The following table gathers calculated densities of states near the Fermi level for 12 crystals that contain tin. The calculations were performed in SIESTA at the PBEsol level. The column giving the mean atomic mass is derived from the formula, not from the calculations.

| crystal | structure | mean atomic mass (u) | DOS within 0.2 eV of the Fermi level (states/eV per atom) |
|---|---|---|---|
| Co3SnC | Pm-3m | 61.5 | 0.90 |
| VRh2Sn | I4/mmm | 93.9 | 0.84 |
| CuPd2Sn | P4/mmm | 98.8 | 0.60 |
| In2PdSn2 | I4mm | 114.7 | 0.48 |
| NiCuAg2Sn2 | Immm | 95.9 | 0.45 |
| CoAuSn8 | C222 | 120.6 | 0.40 |
| InAu2Pd3Sn2 | Pmm2 | 133.2 | 0.33 |
| ZnAg2Sn | Heusler | 100.0 | 0.32 |
| InAgSn | half-Heusler | 113.8 | 0.30 |
| CdSnS2 | P4/mmm | 73.8 | 0.18 |
| Si2GeSnC2 | Cm | 45.3 | 0.11 |
| SiGeSn | C2/m | 73.1 | 0.07 |

No crystal in the table exceeds Co3SnC in density of states near the Fermi level (0.90 states/eV per atom), and none falls below SiGeSn (0.07 states/eV per atom). Knowing the mean atomic mass of a crystal in this set would tell one little about its density of states near the Fermi level. Calculations of this kind do not reveal whether all of these crystals can actually be made, and some of them exist only on paper.